Here we turn to 11 point defects in crystals that contain aluminium, whose gap between filled and empty levels and maximum atomic spin moment were calculated with mBJ. All calculations were made in VASP, and the table below sets out the results. Before these calculations were made, the structures were relaxed with r2SCAN, a different method.

| crystal | crystal structure | defect | gap between filled and empty levels (eV) | max. spin moment of an atom (μB) |
|---|---|---|---|---|
| Al2SiO5 | Pnma | P-doped, cell of 32 atoms | 3.0 | 0.45 |
| AlAgS2 | I-42d | Pb-doped, cell of 32 atoms | 0.4 | 0.16 |
| TaNb3Al4O16 | Immm | Ge-doped, cell of 24 atoms | 0.9 | 0.46 |
| Al2CO | P-6m2 | P-doped, cell of 32 atoms | 1.0 | 0.07 |
| AlCuO2 | R-3m | Au-doped, cell of 28 atoms | 0.5 | 0.77 |
| AlN | wurtzite | H interstitial, cell of 49 atoms | 2.8 | 0.38 |
| Cr4AlCuSe8 | F-43m | C interstitial, cell of 29 atoms | 0.7 | 2.86 |
| AlP | wurtzite | Al vacancy, cell of 35 atoms | 0.5 | 0.34 |
| Al4GeO8 | C2/m | Al interstitial, cell of 27 atoms | 1.8 | 0.14 |
| Al2Ga2SiO8 | Cm | 6.25% N | 4.4 | 0.60 |
| Al2InN3 | Cmc2_1 | Al vacancy (site 1 of 2), cell of 23 atoms | 1.2 | 0.58 |

In this set of crystals, knowing the gap between filled and empty levels tells us little about the maximum atomic spin moment. The two show no clear connection. The largest maximum atomic spin moment in the table belongs to the C interstitial in Cr4AlCuSe8 (2.86 μB), the smallest to P-doped Al2CO (0.07 μB).